Density, elastic constant C11 and volume per atom of crystals that contain indium from calculation

We calculated the density, elastic constant C11 and volume per atom of 16 crystals that contain indium with SevenNet-l3i5 as implemented in SevenNet, and the table that follows reports the values obtained. The column giving the mean atomic mass is determined by the formula of each crystal rather than by the calculations.

| crystal | density (g/cm³) | C11 (GPa) | mean atomic mass (u) | volume per atom (Å³) |
|---|---|---|---|---|
| Al3InP2N2 (R3m) | 3.7 | 122.09 | 35.72 | 16.24 |
| AlInSbP (P-4m2) | 4.3 | 85.10 | 73.63 | 28.19 |
| GaInCdSe4 (I-4) | 5.1 | 41.79 | 87.55 | 28.56 |
| Sc2GaInO6 (R3) | 5.2 | 284.67 | 37.04 | 11.81 |
| Na2InPb (F-43m) | 5.4 | 20.21 | 92.00 | 28.22 |
| GaInSe3 (R-3c) | 5.6 | 60.21 | 84.29 | 25.11 |
| YSc2InN4 (I-4m2) | 5.7 | 299.96 | 43.71 | 12.81 |
| LiInO (P4/mmm) | 5.7 | 174.42 | 45.92 | 13.46 |
| AlGa2InO6 (P-3m1) | 5.7 | 270.79 | 37.72 | 11.00 |
| AlInCdO4 (R3m) | 5.9 | 202.59 | 45.46 | 12.73 |
| YGa2InO6 (R3) | 6.1 | 273.62 | 43.92 | 11.98 |
| GaIn2AsN4 (I-4) | 6.2 | 155.82 | 53.79 | 14.38 |
| AlGaIn2O6 (R3) | 6.3 | 311.70 | 42.23 | 11.21 |
| Ga2InSbN4 (P-42m) | 6.3 | 190.33 | 54.01 | 14.18 |
| Ba2NbInO6 (P4/mmm) | 6.4 | 256.96 | 57.84 | 15.04 |
| MgHfInC (P-6m2) | 7.5 | 156.51 | 82.41 | 18.21 |

- Within the table, AlGaIn2O6 has the highest elastic constant C11, at 311.70 GPa, while Na2InPb has the lowest, at 20.21 GPa.
- On the whole, the volume per atom is smaller where the elastic constant C11 is higher, even if not every pair of crystals follows this pattern.
- An exception to the trend appears when YSc2InN4 is compared with AlGa2InO6. The elastic constant C11 of YSc2InN4, 299.96 GPa, is higher than that of AlGa2InO6, 270.79 GPa, and still its volume per atom is larger, 12.81 Å³ against 11.00 Å³.
- Averaged over the 7 crystals that contain oxygen, the elastic constant C11 comes to 253.54 GPa, compared with 125.78 GPa for the others.